**Point defects in crystals that contain oxygen: gap between filled and empty levels, outward shift of the neighbours, maximum shift of a host atom and maximum atomic spin moment**

This table holds calculated values of gap between filled and empty levels, outward shift of the neighbours, maximum shift of a host atom and maximum atomic spin moment for 8 point defects in crystals that contain oxygen. The calculations used PBEsol and were run in the unnamed plane-wave code.

```
crystal    crystal structure                                             defect  gap between filled and empty levels (eV)  mean outward shift of neighbours (Å)  max. shift of a host atom (Å)  max. spin moment of an atom (μB)
NaCoO2                  R-3m                       Na vacancy, cell of 27 atoms                                      0.00                                  0.03                           0.10                             0.119
ZnAg2O4             I4_1/amd                       Zn vacancy, cell of 27 atoms                                      0.00                                  0.19                           0.21                             0.265
AlGa3O6                   Cm         Ga vacancy (site 3 of 3), cell of 29 atoms                                      0.00                                  0.09                           0.20                             0.590
Nb2O5                      –  Nb vacancy (5-fold site), sheet, cell of 27 atoms                                      0.02                                  0.54                           2.23                             0.593
NbAlO4                  Pnc2                       Nb vacancy, cell of 47 atoms                                      0.00                                  0.18                           0.53                             0.938
TiNiO3                   R-3                       Ni vacancy, cell of 39 atoms                                      0.00                                  0.12                           0.18                             1.352
Sr2LaRuO6                R-3                La-on-Sr antisite, cell of 30 atoms                                      0.00                                 -0.10                           0.11                             1.399
MnSeO4                  Cmcm                Mn-on-Se antisite, cell of 36 atoms                                      0.02                                  0.03                           0.11                             3.838
```

The outward shift of the neighbours spans from -0.10 Å for the La-on-Sr antisite in Sr2LaRuO6 to 0.54 Å for the Nb vacancy in Nb2O5. The outward shift of the neighbours and the maximum shift of a host atom tend to move together. Where the outward shift of the neighbours is larger, the maximum shift of a host atom is mostly larger too. Compare the Na vacancy in NaCoO2 and the La-on-Sr antisite in Sr2LaRuO6: the outward shift of the neighbours is 0.03 Å for the Na vacancy in NaCoO2 and -0.10 Å for the La-on-Sr antisite in Sr2LaRuO6, while the maximum shift of a host atom is 0.10 Å and 0.11 Å. Against the tendency, the maximum shift of a host atom of the Na vacancy in NaCoO2 is smaller.